### Table of band gap, effective hole mass and effective electron mass for crystals of space group I-4

The table lists the band gap, effective hole mass and effective electron mass of 8 crystals of space group I-4, calculated with SCAN in VASP. The structures used here are those relaxed with r2SCAN. The calculations leave open whether each of these crystals can be made. Some have so far only been described on paper.

| crystal | band gap (eV) | hole mass (mₑ) | electron mass (mₑ) |
|---|---|---|---|
| YHf2TaO8 | 4.3 | 1.87 | 1.88 |
| LuHf2TaO8 | 4.2 | 1.94 | 1.86 |
| ScHf2TaO8 | 4.2 | 1.74 | 1.74 |
| ZnGa2S4 | 2.9 | 0.48 | 0.24 |
| Al2HgS4 | 2.4 | 1.58 | 0.28 |
| Ga2HgS4 | 1.9 | 0.45 | 0.21 |
| In2HgS4 | 1.5 | 0.42 | 0.18 |
| MgCdSn2P4 | 1.2 | 0.25 | 0.11 |

In most cases, a crystal whose effective hole mass is larger also has a larger effective electron mass. Compare LuHf2TaO8 with YHf2TaO8: the effective hole mass is 1.94 mₑ and 1.87 mₑ, so LuHf2TaO8 has the larger effective hole mass. The effective electron mass of LuHf2TaO8 (1.86 mₑ) is nevertheless smaller than that of YHf2TaO8 (1.88 mₑ). Along Al2HgS4 1.58 mₑ, Ga2HgS4 0.45 mₑ, In2HgS4 0.42 mₑ, the effective hole mass drops at each step as one element is replaced by the next in its group. For the 3 crystals that contain oxygen, the effective hole mass averages 1.85 mₑ, compared with 0.64 mₑ for all others. The largest effective hole mass belongs to LuHf2TaO8 (1.94 mₑ), the smallest effective hole mass to MgCdSn2P4 (0.25 mₑ).